### Computed values of Fermi velocity, density and mean nearest-neighbour distance, crystals of the CsCl type that contain molybdenum

Listed below are the Fermi velocity, density and mean nearest-neighbour distance of 7 crystals of the CsCl type that contain molybdenum, as calculated with PBE in the unnamed plane-wave code.

```
crystal,mean Fermi velocity (×10⁵ m/s),density (g/cm³),mean nearest-neighbour distance (Å)
CoMo,3.457,9.5,2.6005
FeMo,3.915,9.3,2.6053
RuMo,3.363,10.9,2.6940
TiMo,4.040,7.5,2.7403
AgMo,3.866,10.1,2.7896
InMo,4.868,9.6,2.8699
MoSb,4.715,9.9,2.8773
```

On the whole, a higher Fermi velocity tends to come with a larger mean nearest-neighbour distance. CoMo and RuMo go against this tendency. With a Fermi velocity of 3.457 ×10⁵ m/s, CoMo is above RuMo (3.363 ×10⁵ m/s), while the mean nearest-neighbour distance of CoMo, 2.6005 Å, is smaller than that of RuMo, 2.6940 Å. The Fermi velocity is highest for InMo (4.868 ×10⁵ m/s) and lowest for RuMo (3.363 ×10⁵ m/s).